Work function, mean nearest-neighbour distance and surface energy for a set of films that contain bismuth

Below, 6 films that contain bismuth are listed together with their work function, mean nearest-neighbour distance and surface energy. All values were obtained from calculations with PBE in the unnamed plane-wave code.

| crystal | crystal structure | film | work function (eV) | mean nearest-neighbour distance (Å) | surface energy (J/m²) |
|---|---|---|---|---|---|
| ZnSiBi2(11-20) | R3m | 9.0 Å | 4.18 | 2.68 | 0.3 |
| PtBi2(10-10) | P31m | 11.6 Å | 3.97 | 2.76 | 0.6 |
| KBiS2(10-10) | R-3m | 6.0 Å | 3.03 | 2.75 | 0.7 |
| YbBiSb(010) | Amm2 | 9.1 Å | 3.66 | 3.13 | 0.7 |
| BaPd2BiSb(010) | Pmm2 | 17.1 Å | 3.73 | 2.87 | 0.6 |
| CuAuSnBi(11-20) | P3m1 | 4.4 Å | 4.26 | 2.61 | 0.5 |

A general tendency is observed for the surface energy to fall as the work function rises. The tendency is not followed by CuAuSnBi(11-20) and ZnSiBi2(11-20). Although the work function of CuAuSnBi(11-20) is larger (4.26 eV against 4.18 eV), its surface energy is higher than that of ZnSiBi2(11-20) (0.5 J/m² against 0.3 J/m²). With 4.26 eV, the work function of CuAuSnBi(11-20) is the largest in the table. That of KBiS2(10-10), 3.03 eV, is the smallest.